The table lists the formation energy, effective electron mass and volume per atom of 8 crystals that contain phosphorus, all calculated with PBEsol+D3 in GPAW.

| crystal | formation energy (eV/atom) | electron mass (mₑ) | volume per atom (Å³) |
|---|---|---|---|
| AlIn2Sb2P (I-4m2) | −0.111 | 0.038 | 28.836 |
| Ga3AsP2 (Cm) | −0.348 | 0.164 | 21.055 |
| GaB5P6 (P31m) | −0.339 | 0.296 | 12.697 |
| GaBP2 (Cm) | −0.296 | 0.307 | 15.358 |
| CsNa2P (Heusler) | −0.235 | 0.315 | 26.061 |
| Al3AsP2 (P3m1) | −0.519 | 0.316 | 21.001 |
| Al2PBr (R3m) | −0.254 | 0.372 | 25.026 |
| Ga2PBr (R3m) | −0.295 | 0.374 | 25.189 |

Of the crystals in the table, Ga2PBr has the largest effective electron mass, at 0.374 mₑ, while AlIn2Sb2P has the smallest, at 0.038 mₑ. The formation energy does not follow the effective electron mass in any clear way here.